The table below lists the volume per atom and density of 9 crystals of space group P2_1/m, as calculated with PET-OMAD-S in UPET 0.3.1. Note the difference in kind: the mean atomic mass comes from the formula, not from the calculations.

```
crystal,mean atomic mass (u),volume per atom (Å³),density (g/cm³)
SiGe2P4,42.46,22.169,3.18
ZrHfS4,66.33,19.345,5.69
InBiS2,96.98,26.178,6.15
In6Se7,95.52,25.301,6.27
TiTaSi4,56.86,14.238,6.63
In6Te7,121.70,29.961,6.75
PdSnTe2,120.08,27.036,7.38
NiPdGe2,77.59,14.506,8.88
CoPt3Si4,94.56,13.970,11.24
```

- Of all the crystals listed, In6Te7 has the largest volume per atom (29.961 Å³) and CoPt3Si4 the smallest (13.970 Å³).
- Crystals with a higher mean atomic mass mostly have a larger volume per atom as well.
- Not every pair fits, however. For CoPt3Si4 and SiGe2P4 the mean atomic mass is 94.56 u and 42.46 u, and the volume per atom is 13.970 Å³ and 22.169 Å³, so the higher mean atomic mass here goes with the smaller volume per atom.
- Among the crystals listed, 3 contain indium. Their volume per atom averages 27.147 Å³, compared with 18.544 Å³ for the others.